The following table covers 14 point defects in crystals that contain silicon. The gap between filled and empty levels and outward shift of the neighbours given there were calculated in Quantum ESPRESSO 7.5 with PBEsol.

| crystal | crystal structure | defect | gap between filled and empty levels (eV) | mean outward shift of neighbours (Å) |
|---|---|---|---|---|
| TiSi2O6 | C222 | Si vacancy, cell of 35 atoms | 2.622 | −0.29 |
| Si3N4 | P31c | N vacancy (site 4 of 4), cell of 27 atoms | 0.000 | −0.09 |
| Si2GeSn3N8 | C2 | Sn vacancy (site 2 of 2), cell of 27 atoms | 0.000 | 0.00 |
| Ge2SiN4 | R3m | Si-on-Ge antisite (4-fold site), cell of 28 atoms | 1.726 | −0.07 |
| Si3Ge5 | R3m | Ge vacancy (site 4 of 10), cell of 47 atoms | 0.000 | −0.40 |
| ZnCu2SiSe4 | I-4 | Zn-on-Cu antisite (site 2 of 2), cell of 32 atoms | 0.000 | 0.06 |
| Mg2SiGeO6 | R3 | Mg vacancy (site 1 of 2), cell of 39 atoms | 0.000 | 0.08 |
| MgSiO3 | C2/m | Mg-on-Si antisite, cell of 30 atoms | 0.000 | 0.30 |
| CoSi | P2_13 | Si-on-Co antisite, cell of 32 atoms | 0.000 | 0.02 |
| Ti2Pt2SiGe | R3m | Ge vacancy, cell of 23 atoms | 0.000 | 0.03 |
| SiO2 | P6_322 | O vacancy (site 2 of 2), cell of 35 atoms | 5.383 | −0.36 |
| Si3Ge3N8 | R-3m | Ge-on-Si antisite (4-fold site), cell of 28 atoms | 1.827 | 0.07 |
| MgZnSi2O6 | R3 | Si-on-Mg antisite, cell of 40 atoms | 1.682 | 0.08 |
| SiC | P6_3mc | C vacancy (site 1 of 3), cell of 47 atoms | 0.251 | 0.03 |

The largest outward shift of the neighbours belongs to the Mg-on-Si antisite in MgSiO3 (0.30 Å), and the smallest outward shift of the neighbours to the Ge vacancy in Si3Ge5 (−0.40 Å). Across these crystals, the gap between filled and empty levels and the outward shift of the neighbours vary without any clear relation to each other. Taking separately the 3 crystals that contain magnesium, I find a mean outward shift of the neighbours of 0.15 Å, compared with −0.09 Å for the other crystals.